Calculated effective hole mass, band gap and effective electron mass of crystals of space group P3m1

The values in the table were not taken from experiment but calculated with TPSS in VASP: they gave the effective hole mass, band gap and effective electron mass of 6 crystals of space group P3m1. We took the crystal structures as previously relaxed with PBEsol.

```
crystal   hole mass (mₑ)  band gap (eV)  electron mass (mₑ)
Si4SnC5             0.58          0.868               0.398
AlInP2              0.32          1.565               0.356
GaB3P2N2            0.39          0.602               0.332
Al3As2P             0.29          1.436               0.317
Si3Ge               0.21          0.438               0.275
HgPbSeS             0.74          0.487               0.121
```

At one end of the range stood AlInP2, with a band gap of 1.565 eV, the largest band gap in the table. At the other end stood Si3Ge, with 0.438 eV. On the whole, the effective electron mass was larger where the band gap was larger. One exception was AlInP2. Its band gap of 1.565 eV was larger than the 0.868 eV of Si4SnC5, but its effective electron mass of 0.356 mₑ was smaller than the 0.398 mₑ of Si4SnC5.